For 9 crystals that contain scandium, the table gives the band gaps as calculated with PBE0 in PySCF 2.15.1. The structures entering these calculations are those obtained earlier by relaxation with PBE. Only the mean atomic mass comes from the formula. It is not an outcome of the calculations.

```json
[
  {"crystal": "ScAlN2", "structure": "P3m1", "band gap (eV)": 5.131, "mean atomic mass (u)": 25},
  {"crystal": "Sc3InN4", "structure": "P-43m", "band gap (eV)": 3.985, "mean atomic mass (u)": 38},
  {"crystal": "ScBN2", "structure": "P3m1", "band gap (eV)": 3.971, "mean atomic mass (u)": 21},
  {"crystal": "ScGaN2", "structure": "P3m1", "band gap (eV)": 3.867, "mean atomic mass (u)": 36},
  {"crystal": "ScInN2", "structure": "P3m1", "band gap (eV)": 2.955, "mean atomic mass (u)": 47},
  {"crystal": "ScInN2", "structure": "P-4m2", "band gap (eV)": 2.873, "mean atomic mass (u)": 47},
  {"crystal": "ScGaCu2O4", "structure": "P-3m1", "band gap (eV)": 2.629, "mean atomic mass (u)": 38},
  {"crystal": "ScInPN", "structure": "P3m1", "band gap (eV)": 2.187, "mean atomic mass (u)": 51},
  {"crystal": "ScInAsN", "structure": "P3m1", "band gap (eV)": 1.337, "mean atomic mass (u)": 62}
]
```

- Of the crystals in the table, ScAlN2 has the largest band gap, 5.131 eV, and ScInAsN the smallest band gap, 1.337 eV.
- In most cases, where the band gap is larger, the mean atomic mass is lower.
- The tendency does not hold for ScInN2 (P3m1) and ScGaCu2O4. Although ScInN2 (P3m1) has a larger band gap (2.955 eV, compared with 2.629 eV), its mean atomic mass is higher: 47 u against 38 u.
- Taking the 5 crystals that contain indium as a group, their mean band gap is 2.667 eV, against 3.900 eV for all others.